Data for crystals of space group P4/mmm: density of states near the Fermi level and formation energy

For 8 crystals of space group P4/mmm, the density of states near the Fermi level and formation energy were calculated with PBEsol, using VASP 6.6.1. The values are given in the table below. It should be noted that the mean atomic mass is taken from the formula rather than from the calculations.

```
crystal     DOS within 0.2 eV of the Fermi level (states/eV per atom)  mean atomic mass (u)  formation energy (eV/atom)
Y2NiSiS6                                                         0.36                    46                     -0.9227
Mg4As2Se                                                         0.42                    47                     -0.5098
Al5FeCu4                                                         0.25                    44                     -0.2517
AlNi6Cu                                                          1.08                    55                     -0.1969
CuGe3TeSe3                                                       0.45                    81                     -0.1109
MnCoNi6                                                          1.19                    58                     -0.0328
HgPbTeS                                                          0.35                   142                     -0.2272
SbAs                                                             0.47                    98                      0.1658
```

A higher formation energy tends to go with a higher density of states near the Fermi level in this table. This does not hold for Al5FeCu4 and Y2NiSiS6. The formation energy of Al5FeCu4 is higher (-0.2517 eV/atom against -0.9227 eV/atom), but its density of states near the Fermi level is lower (0.25 states/eV per atom against 0.36 states/eV per atom). A mean density of states near the Fermi level of 0.88 states/eV per atom is found for the 3 crystals that contain nickel, compared with 0.39 states/eV per atom for the rest.